### Calculated volume per atom and Poisson's ratio of crystals of space group I4/mmm

The following table gives calculated values of volume per atom and Poisson's ratio for 9 crystals of space group I4/mmm. All values were obtained with PET-OMat-S in UPET.

```
crystal   volume per atom (Å³)  Poisson's ratio
Fe4Co3Ni                11.469           0.3795
BaMnBiP                 27.525           0.2103
Ni2Cu2Ir                12.081           0.3384
Sr2MnS4                 22.929           0.3290
Fe2NiPt5                14.327           0.2529
CoSi2                   12.078           0.3756
Ni2Cu2Rh                11.940           0.3407
K3Fe2Cl7                26.018           0.2940
Cu2Ir                   12.856           0.3455
```

The Poisson's ratio is highest for Fe4Co3Ni, at 0.3795, and lowest for BaMnBiP, at 0.2103. Crystals with a larger volume per atom tend, on the whole, to have a lower Poisson's ratio. Sr2MnS4 departs from this tendency. Its volume per atom is larger than that of Fe2NiPt5 (22.929 Å³ against 14.327 Å³), yet its Poisson's ratio is higher (0.3290 against 0.2529).